Below are 8 point defects in crystals that contain oxygen with their distance to the site's neighbours, maximum gap near the Fermi level and maximum atomic spin moment. The values come from TPSS calculations run in VASP.

| crystal | crystal structure | defect | mean distance to neighbours (Å) | max. gap near the Fermi level (eV) | max. spin moment of an atom (μB) |
|---|---|---|---|---|---|
| LuScTi2O7 | C2 | 25% V | 1.8265 | 2.396 | 0.872 |
| Hf2TiVO8 | Pm | In-doped, cell of 24 atoms | 2.1298 | 2.106 | 0.803 |
| Ta2O5 | Cmmm | 25% Mo | 1.9801 | 1.241 | 0.746 |
| Si2GeSnO8 | Immm | Ta-doped, cell of 48 atoms | 2.0004 | 2.318 | 0.585 |
| Al2SiO5 | Pnnm | Sn-doped, cell of 32 atoms | 2.1148 | 2.902 | 0.346 |
| SrCu2O2 | I4_1/amd | 25% N | 1.8242 | 1.157 | 0.271 |
| HfGeO4 | I4_1/a | 25% Al | 1.8087 | 4.030 | 0.108 |
| HfO2 | I4_1/amd | Sc-doped, cell of 30 atoms | 2.1209 | 4.494 | 0.079 |

In-doped Hf2TiVO8 has the largest distance to the site's neighbours in the table, 2.1298 Å. The smallest distance to the site's neighbours belongs to HfGeO4 with 25% Al, at 1.8087 Å. The distance to the site's neighbours does not follow the maximum atomic spin moment in any consistent way here.